### Computed density, density of states near the Fermi level and volume per atom for a set of crystals that contain hafnium

For 13 crystals that contain hafnium we collect here the density, density of states near the Fermi level and volume per atom, obtained from calculations with r2SCAN+rVV10 in the unnamed code. Only the mean atomic mass is not a calculated quantity here. It is determined by the chemical formula.

```
crystal     structure  density (g/cm³)  mean atomic mass (u)  DOS within 0.2 eV of the Fermi level (states/eV per atom)  volume per atom (Å³)
HfIn2CdO6       P-6m2            7.502                 61.65                                                       0.11                  13.6
HfNbRu2N4        P3m1            9.009                 66.20                                                       0.38                  12.2
HfNbPb2O6      P4/mmm            9.518                 78.18                                                       0.38                  13.6
HfNi5           F-43m           10.982                 78.66                                                       0.99                  11.9
Hf3TiN4          Pmmm           11.984                 79.92                                                       0.34                  11.1
HfTi2Se6        P-31m            5.964                 83.12                                                       0.13                  23.1
HfSiSnC           R3m            8.156                 84.32                                                       0.51                  17.2
ZrHf3N4          Pmmm           12.184                 85.34                                                       0.30                  11.6
HfNbW2N4         P3m1           13.677                 86.89                                                       0.45                  10.5
HfWSe4           P3m1            8.136                113.04                                                       0.27                  23.1
HfSnTe2Se2       P3m1            6.807                118.39                                                       0.15                  28.9
Hf2Cd          I4/mmm           12.220                156.46                                                       0.64                  21.3
HfPt        CsCl type           17.191                186.79                                                       0.72                  18.0
```

Of the crystals in the table, HfNi5 has the highest density of states near the Fermi level, at 0.99 states/eV per atom, and HfIn2CdO6 the lowest, at 0.11 states/eV per atom. Crystals with a higher density mostly show a higher density of states near the Fermi level too, even if a few do not follow this pattern. The tendency breaks down for ZrHf3N4 and HfSiSnC: ZrHf3N4 has the higher density of the two (12.184 g/cm³ against 8.156 g/cm³), yet its density of states near the Fermi level (0.30 states/eV per atom) is lower than that of HfSiSnC (0.51 states/eV per atom).